This table gives calculated minimum optical phonon frequency, volume per atom and elastic constant C44 for 11 crystals that contain tantalum. The calculations used MACE-MPA-0 and were run in MACE.

\begin{tabular}{lrrr}
\hline
crystal & min. optical phonon at Γ (cm⁻¹) & volume per atom (Å³) & C44 (GPa) \\
\hline
TiTa2NbN4 (P3m1) & 52 & 10.4 & 146 \\
Ta3Pd (Pm-3n) & 79 & 17.0 & 56 \\
HfTaWC (P-6m2) & 20 & 15.1 & 21 \\
TaAlAgRu (F-43m) & 105 & 15.8 & 57 \\
HfTa2CN2 (P-3m1) & 70 & 11.2 & 158 \\
TaNbMnCr3 (R3m) & 126 & 13.7 & 56 \\
TaCu3 (Cu3Au type) & 70 & 14.0 & 54 \\
Hf4TaC5 (I4/mmm) & 98 & 12.2 & 209 \\
ZrTa8AlC6 (P-6m2) & 28 & 13.1 & 58 \\
Ta2WN3 (P-6) & 35 & 10.8 & 79 \\
TaNb2Co8Mo (R3m) & 53 & 12.6 & 75 \\
\hline
\end{tabular}

- Where the volume per atom is larger, the elastic constant C44 is usually lower.
- Ta3Pd and HfTaWC go against this. Ta3Pd has the larger volume per atom (17.0 Å³ against 15.1 Å³), yet its elastic constant C44 is higher (56 GPa against 21 GPa).
- By elastic constant C44, Hf4TaC5 comes out on top with 209 GPa and HfTaWC at the bottom with 21 GPa.

Some of these crystals exist only on paper. Whether the others can all be made is not something these calculations show.